The table lists the densities of 6 crystals of space group P2 that contain antimony, calculated with PBE in VASP 6.6.1. The mean atomic mass comes from the chemical formula, not from the calculations. Not all of these crystals are necessarily makeable, and calculations like these cannot tell. Some exist only on paper.

| crystal | mean atomic mass (u) | density (g/cm³) |
|---|---|---|
| CrMoSb4 | 105.8 | 7.430 |
| Ge5Sn3Sb4 | 100.5 | 6.662 |
| Ge2Sb | 89.0 | 6.483 |
| AlGa5SbAs5 | 72.7 | 4.887 |
| Al2Ga2SbAs2P | 62.0 | 4.214 |
| Y2TaSbO8 | 50.7 | 6.577 |

The highest density in the table belongs to CrMoSb4, at 7.430 g/cm³, and the lowest to Al2Ga2SbAs2P, at 4.214 g/cm³. In most pairs, the crystal with the higher density also has the higher mean atomic mass. Y2TaSbO8 and AlGa5SbAs5 run against this tendency: Y2TaSbO8 has the higher density (6.577 g/cm³ against 4.887 g/cm³), yet its mean atomic mass is lower, 50.7 u against 72.7 u. AlGa5SbAs5 has heavier atoms than Y2TaSbO8 yet the lower density. The explanation is its volume per atom of 24.689 Å³, against 12.803 Å³. Density is mean atomic mass divided by volume per atom, so a larger volume can outweigh heavier atoms. Ge5Sn3Sb4 and Y2TaSbO8 have nearly the same density, 6.662 g/cm³ and 6.577 g/cm³, but clearly different mean atomic masses: 100.5 u and 50.7 u.